# Table of density, density of states near the Fermi level and volume per atom for elemental crystals

For 15 elemental crystals, the density, density of states near the Fermi level and volume per atom were calculated with PBE+D4. The program used was VASP. The table below shows the results.

```
crystal  structure  density (g/cm³)  DOS within 0.2 eV of the Fermi level (states/eV per atom)  volume per atom (Å³)
Au             fcc           18.912                                                       0.28                 17.29
Al             fcc            2.831                                                       0.38                 15.83
S             R-3m            3.235                                                       0.44                 16.46
S            Pm-3m            3.231                                                       0.45                 16.48
In          I4/mmm            7.311                                                       0.45                 26.08
Na             bcc            1.051                                                       0.46                 36.32
Se           Pm-3m            6.023                                                       0.48                 21.77
Se            Pbam            5.923                                                       0.49                 22.14
K              bcc            0.921                                                       0.72                 70.47
Rb             bcc            1.638                                                       0.89                 86.65
Sr             bcc            2.808                                                       1.18                 51.82
Cs             bcc            1.979                                                       1.28                111.53
Ca             fcc            1.601                                                       1.30                 41.56
Ca          I4/mmm            1.641                                                       1.39                 40.55
La          I4/mmm            6.566                                                       2.05                 35.13
```

Among these crystals, the volume per atom ranges from 15.83 Å³ for Al to 111.53 Å³ for Cs. As a rule of thumb for this table, the larger the volume per atom, the higher the density of states near the Fermi level. Not every pair of crystals follows it. K and La do not follow this tendency. K has the larger volume per atom (70.47 Å³ against 35.13 Å³), but its density of states near the Fermi level is lower (0.72 states/eV per atom against 2.05 states/eV per atom).